**Computed transverse speed of sound and density of states near the Fermi level, crystals of two elements**

This table collects transverse speed of sound and density of states near the Fermi level for 12 crystals of two elements, all obtained from PBEsol calculations in GPAW 26.7.0.

| crystal | transverse speed of sound (km/s) | DOS within 0.2 eV of the Fermi level (states/eV per atom) |
|---|---|---|
| PtRu3 (Cu3Au type) | 3.71 | 1.0 |
| AuS (zinc blende) | 0.88 | 0.8 |
| WMo2 (I4/mmm) | 3.19 | 0.6 |
| ReGe2 (I4/mmm) | 2.79 | 0.5 |
| PtBi (NiAs type) | 1.49 | 0.5 |
| WB2 (P6/mmm) | 3.54 | 0.5 |
| InCu3 (Cu3Au type) | 2.14 | 0.3 |
| CdPd (P4/mmm) | 2.01 | 0.2 |
| ZnPt (P4/mmm) | 2.18 | 0.2 |
| Mg2Pb (antifluorite) | 2.10 | 0.1 |
| WSi2 (I4/mmm) | 4.48 | 0.1 |
| Ge3Sn (P-4m2) | 2.59 | 0.1 |

The data give no clear link between the transverse speed of sound and the density of states near the Fermi level. The transverse speed of sound is highest for WSi2, at 4.48 km/s, and lowest for AuS, at 0.88 km/s.